## Table of density and volume per atom, crystals of space group I4/mmm

17 crystals of space group I4/mmm are listed below with their density and volume per atom. All values were calculated with PW91 in VASP.

| crystal | density (g/cm³) | volume per atom (Å³) |
|---|---|---|
| TiBe12 | 2.32 | 8.6 |
| ZrBe12 | 2.81 | 9.0 |
| Fe | 8.71 | 10.6 |
| CoNi2Si6 | 4.82 | 13.2 |
| TiAl8Co4 | 4.68 | 13.6 |
| HfAl8Co4 | 5.84 | 13.8 |
| Al6CoNi2 | 4.10 | 15.2 |
| Ru2W | 13.96 | 15.3 |
| Ga3W | 10.45 | 15.6 |
| CoNi2Ge6 | 7.18 | 15.7 |
| TiTaMo10 | 10.26 | 16.0 |
| CaC2 | 2.20 | 16.1 |
| LaC2 | 5.28 | 17.1 |
| Ta2W | 17.22 | 17.5 |
| LaRu2Si2 | 7.32 | 18.0 |
| CoNi2Sn6 | 7.97 | 20.6 |
| Si | 2.16 | 21.6 |

Si has the largest volume per atom in the table (21.6 Å³), and TiBe12 has the smallest volume per atom (8.6 Å³). In this set, the volume per atom is no guide to the density. Mean atomic mass in u, divided by volume per atom in Å³, multiplied by 1.6605, gives the density in g/cm³. Down the group, in the series CoNi2Si6 13.2 Å³, CoNi2Ge6 15.7 Å³, CoNi2Sn6 20.6 Å³, the volume per atom increases step by step. For Al6CoNi2 and Ru2W the volume per atom agrees closely (15.2 Å³, 15.3 Å³), while the density differs clearly (4.10 g/cm³, 13.96 g/cm³).

Calculated volumes at PW91 are usually a little above measured ones, so densities come out a little low.